Calculated values: formation energy and net spin moment per atom of crystals that contain cobalt

All values in the table were calculated with PBEsol in VASP 6.6.1 and give the formation energy and net spin moment per atom of 9 crystals that contain cobalt. These calculations do not show whether all of these crystals can be made, and some exist only on paper.

```
crystal       structure  formation energy (eV/atom)  net moment per atom (μB)
CoNi2Pd           I-4m2                        0.05                       0.8
CoAg4PdSn2           Pm                       -0.02                       0.1
Co5C8             F-43m                        1.17                       0.1
CoCuRePb          F-43m                        0.78                       0.6
AlCo3Pb2         I4/mmm                        0.28                       0.3
InCoAu2            P3m1                        0.20                       0.4
Co2W        cubic Laves                       -0.03                       0.1
HfVCoSi2          I-4m2                       -0.56                       0.3
MnFe2CoGe2         P3m1                       -0.21                       0.7
```

For these crystals, net spin moment per atom and formation energy are not clearly related.